**Computed bulk modulus, maximum zone-centre phonon frequency without LO shift and formation energy for crystals of four elements**

This table lists the bulk modulus, maximum zone-centre phonon frequency without LO shift and formation energy of 14 crystals of four elements, calculated with PBE+D3(BJ) in the unnamed code. The mean atomic mass column comes straight from the chemical formula, not from the calculations.

```
crystal             bulk modulus (GPa)  max. phonon at Γ, no LO shift (cm⁻¹)  mean atomic mass (u)  formation energy (eV/atom)
BiAsTe2Se (R3m)                   41.5                                190.92                 123.6                     -0.1650
ZrHfSnSe6 (P312)                  32.1                                237.02                  95.8                     -0.9528
ZrTi2SnTe8 (P2/m)                 35.8                                237.13                 110.5                     -0.5533
GaTlTeSe (P-6m2)                  26.2                                273.29                 120.2                     -0.2229
Sc2Sb2Te3S3 (C2/m)                34.3                                285.57                  81.2                     -0.8686
GaIn3Se3S (Pm)                    28.6                                293.02                  85.4                     -0.5195
PtSnSe2S2 (Pm)                    45.4                                306.94                  89.3                     -0.4451
HfPtSe2S2 (P2/m)                  38.0                                318.09                  99.3                     -0.8892
Nb2Mo2TeSe7 (P3m1)                52.7                                335.93                  88.2                     -0.7004
WMoSe3S (Pmn2_1)                  57.9                                399.05                  91.5                     -0.7141
WMoSe2S2 (Pm)                     60.7                                426.29                  83.6                     -0.8008
SiGe5AsP5 (Cm)                    42.7                                473.43                  51.8                     -0.0357
KYI2F2 (R3m)                      22.9                                499.58                  70.0                     -2.5348
ScInCS (P3m1)                     62.1                                616.05                  51.0                     -0.3712
```

There is a general tendency here: the maximum zone-centre phonon frequency without LO shift is mostly lower where the mean atomic mass is higher. WMoSe3S and Sc2Sb2Te3S3 go against the trend. With 91.5 u against 81.2 u, WMoSe3S has the higher mean atomic mass, yet its maximum zone-centre phonon frequency without LO shift of 399.05 cm⁻¹ is higher than the 285.57 cm⁻¹ of Sc2Sb2Te3S3. The maximum zone-centre phonon frequency without LO shift ranges from 190.92 cm⁻¹ for BiAsTe2Se up to 616.05 cm⁻¹ for ScInCS. The 5 crystals that contain tellurium have a mean maximum zone-centre phonon frequency without LO shift of 264.57 cm⁻¹, the others one of 396.61 cm⁻¹.

Some of these crystals exist only on paper, and calculations of this kind can't say whether all of them can be made.